**Calculated minimum direct gaps of crystals that contain silicon**

This entry covers 10 crystals that contain silicon. Their minimum direct gaps were calculated with LDA, using FLEUR. The crystal structures had been relaxed with r2SCAN+D3(BJ) before these calculations. Unlike the other columns, the mean atomic mass follows directly from the formula.

| crystal | mean atomic mass (u) | minimum direct gap (eV) |
|---|---|---|
| SiSeS (P3m1) | 46.4 | 1.347 |
| SiP (R-3m) | 29.5 | 1.868 |
| ZnSi2H6 (P2_1/c) | 14.2 | 2.651 |
| SiO2 (CdI2 type) | 20.0 | 6.640 |
| SiH (P-3m1) | 14.5 | 2.071 |
| SiSe2 (CdI2 type) | 62.0 | 1.049 |
| SiSn3Se4S4 (P-3m1) | 69.0 | 0.509 |
| SiS2 (CdI2 type) | 30.7 | 1.829 |
| SiS2 (Ibam) | 30.7 | 2.900 |
| SiSe2 (Ibam) | 62.0 | 1.791 |

Sorting by minimum direct gap roughly sorts by mean atomic mass in the opposite direction. The match is not exact. SiO2 has a larger minimum direct gap than ZnSi2H6, at 6.640 eV against 2.651 eV. Yet its mean atomic mass is higher, at 20.0 u against 14.2 u. SiO2 6.640 eV, SiS2 (CdI2 type) 1.829 eV, SiSe2 (CdI2 type) 1.049 eV: one element is replaced by the one below it in the same group. The minimum direct gap goes down every time.